### Table of formation energy and maximum zone-centre phonon frequency without LO shift for crystals that contain oxygen

For 13 crystals that contain oxygen, the table gives the formation energy and maximum zone-centre phonon frequency without LO shift as we calculate them with MACE-MPA-0, using MACE 0.3.16.

| crystal | formation energy (eV/atom) | max. phonon at Γ, no LO shift (cm⁻¹) |
|---|---|---|
| InAgSO (P3m1) | -0.540 | 324 |
| ZrPb2O6 (P-3m1) | -1.726 | 473 |
| Zn2CuO3 (I-4m2) | -1.193 | 473 |
| Mg3Sn2O5 (Immm) | -2.157 | 520 |
| InCuO (P-42m) | -0.528 | 592 |
| KSn2BiO6 (C2/m) | -1.572 | 694 |
| Zr2AuSbO6 (P4/mmm) | -2.082 | 703 |
| SrZr3Pb2O9 (Amm2) | -2.846 | 757 |
| SrHfTiPbO6 (Pmmm) | -2.981 | 772 |
| SnSiO4 (Pnc2) | -2.165 | 789 |
| GeSnO3 (Cm) | -1.522 | 823 |
| LuNb2AlO8 (Cm) | -3.060 | 871 |
| HfSi2SnO8 (Imm2) | -2.627 | 872 |

Of all entries, InCuO shows the highest formation energy (-0.528 eV/atom) and LuNb2AlO8 the lowest formation energy (-3.060 eV/atom). Crystals with a higher maximum zone-centre phonon frequency without LO shift mostly have a lower formation energy. GeSnO3 and Mg3Sn2O5 go against this tendency. The maximum zone-centre phonon frequency without LO shift of GeSnO3 is higher (823 cm⁻¹ against 520 cm⁻¹), yet its formation energy is higher (-1.522 eV/atom against -2.157 eV/atom).